Using GPAW 26.7.0 with LDA, we calculated the mean nearest-neighbour distances of 13 crystals of three elements. The results are tabulated here. No calculation enters the mean atomic mass, which is fixed by the formula.

```
crystal      structure  mean atomic mass (u)  mean nearest-neighbour distance (Å)
NaCoO2            R-3m                  28.5                               2.0010
NiSi3P4          I-42m                  33.4                               2.1762
CuInS2           P-4m2                  60.6                               2.3108
Al4AsP3             Cm                  34.5                               2.3617
Cu3PtAs2         P-4m2                  89.3                               2.4338
Ga3AlAs4          P3m1                  67.0                               2.4361
Ga2InAs3          Imm2                  79.8                               2.4612
AlCo2Pb2         P-3m1                 111.8                               2.5139
Al3Ru4Si         Im-3m                  64.2                               2.5412
MgNiBi    half-Heusler                  97.3                               2.6401
Au2PdSn          P-6m2                 154.8                               2.7165
LuZrRu2        Heusler                 117.1                               2.7912
BiSbTe3            R3m                 142.7                               3.0330
```

- Across the set, mean nearest-neighbour distance spans 2.0010 Å (NaCoO2) to 3.0330 Å (BiSbTe3).
- Where the mean atomic mass is higher, the mean nearest-neighbour distance is usually larger too.
- This does not hold for Cu3PtAs2 and Al3Ru4Si: Cu3PtAs2 has the higher mean atomic mass (89.3 u against 64.2 u), but its mean nearest-neighbour distance is smaller (2.4338 Å against 2.5412 Å).